Table: formation energy, mean nearest-neighbour distance and minimum optical phonon frequency of crystals with the antifluorite structure

I've put the formation energy, mean nearest-neighbour distance and minimum optical phonon frequency of 8 crystals with the antifluorite structure into the table below. The figures come from PET-OMat-S calculations run in UPET.

```
crystal  formation energy (eV/atom)  mean nearest-neighbour distance (Å)  min. optical phonon at Γ (cm⁻¹)
Al2Rh                       −0.6777                               2.5419                              245
Ir2P                        −0.4086                               2.4207                              172
Mg2Si                       −0.1483                               2.7567                              257
Mg2Pb                       −0.0449                               2.9929                              160
Ag2Pb                        0.2609                               2.9192                               74
In2Sn                        0.0106                               3.1517                               81
In2Ge                        0.0629                               2.9784                               88
Al2Cu                       −0.1860                               2.4993                              256
```

If you compare two crystals, the one with the larger mean nearest-neighbour distance usually has the higher formation energy as well. Take Mg2Pb and Ag2Pb, which do not fit: the mean nearest-neighbour distance of Mg2Pb is larger (2.9929 Å, against 2.9192 Å for Ag2Pb), whilst its formation energy is lower (−0.0449 eV/atom, against 0.2609 eV/atom). In2Sn has the largest mean nearest-neighbour distance in the table, at 3.1517 Å, and Ir2P the smallest, at 2.4207 Å.